## Sheets that contain selenium: interlayer binding energy and mean nearest-neighbour distance

The table lists interlayer binding energy and mean nearest-neighbour distance for 14 sheets that contain selenium, calculated with SevenNet-l3i5+D3(BJ) in SevenNet.

```
crystal                          form  binding energy of the two layers (J/m²)  mean nearest-neighbour distance (Å)
BiSbSe3       turned 180°, Se over Bi                                    0.359                                2.863
MoSeS       parallel, S over a hollow                                    0.516                                2.450
HfSe2            parallel, Se over Se                                    0.258                                2.671
Bi2TeSe2         parallel, Se over Se                                    0.216                                2.944
In2TeSe    parallel, Se over a hollow                                    0.253                                2.762
Bi2Se3        turned 180°, Se over Bi                                    0.350                                2.901
MoTeSe        turned 180°, Se over Te                                    0.452                                2.600
Sb2Te2Se      turned 180°, Te over Se                                    0.210                                2.944
MoSe2         turned 180°, Se over Mo                                    0.523                                2.532
Al2SeS         turned 180°, Se over S                                    0.152                                2.388
BiSbTe2Se        parallel, Te over Se                                    0.413                                3.013
GeSeS          turned 180°, Se over S                                    0.225                                2.477
Sb2TeSe2      turned 180°, Se over Te                                    0.213                                2.904
Ga2SeS            parallel, Se over S                                    0.212                                2.412
```

Sorting the crystals by mean nearest-neighbour distance does not bring any clear order into their interlayer binding energies. The largest mean nearest-neighbour distance in the table belongs to BiSbTe2Se (3.013 Å), the smallest to Al2SeS (2.388 Å).